**Computed ionisation energy, electron affinity and minimum direct gap for films with (001) faces**

The ionisation energy, electron affinity and minimum direct gap given here for 11 films with (001) faces are results of LDA calculations run in SIESTA. The geometries used here come from an earlier relaxation with PBE.

| crystal | crystal structure | film | ionisation energy (eV) | electron affinity (eV) | minimum direct gap (eV) |
|---|---|---|---|---|---|
| SiGe4(001) | C2/m | 5.5 Å, H-capped | 5.266 | 3.194 | 2.079 |
| NbNO(001) | P2_1/c | 7.7 Å | 6.772 | 5.183 | 1.742 |
| ScAlO3(001) | Pnma | 7.5 Å | 6.758 | 3.187 | 3.572 |
| ZrSO(001) | P2_13 | 5.7 Å | 5.689 | 3.491 | 2.366 |
| SrMoO4(001) | I4_1/a | 6.1 Å | 7.085 | 3.423 | 3.662 |
| HfGeO4(001) | I4_1/a | 5.3 Å | 7.581 | 4.472 | 3.416 |
| ScAlN2(001) | – | 9 Å, Al at the surface | 5.674 | 5.267 | 0.407 |
| ZrSiO4(001) | I4_1/a | 8.0 Å | 7.657 | 3.742 | 4.000 |
| Ag2SO4(001) | Fddd | 15.3 Å | 6.308 | 5.159 | 1.148 |
| OsS2(001) | Pa-3 | 5.7 Å | 5.183 | 4.707 | 0.501 |
| Nb3N5(001) | Cmcm | 5.2 Å | 5.540 | 5.158 | 0.383 |

As a tendency, the minimum direct gap and the electron affinity move in opposite directions. ZrSiO4(001) and SiGe4(001) are one exception to this tendency: ZrSiO4(001) has the larger minimum direct gap (4.000 eV against 2.079 eV), yet its electron affinity is larger (3.742 eV against 3.194 eV). The tendency likewise fails for NbNO(001) and OsS2(001). With 1.742 eV, NbNO(001) exceeds OsS2(001) (0.501 eV) in minimum direct gap, yet the electron affinity of NbNO(001) (5.183 eV) is larger than that of OsS2(001) (4.707 eV).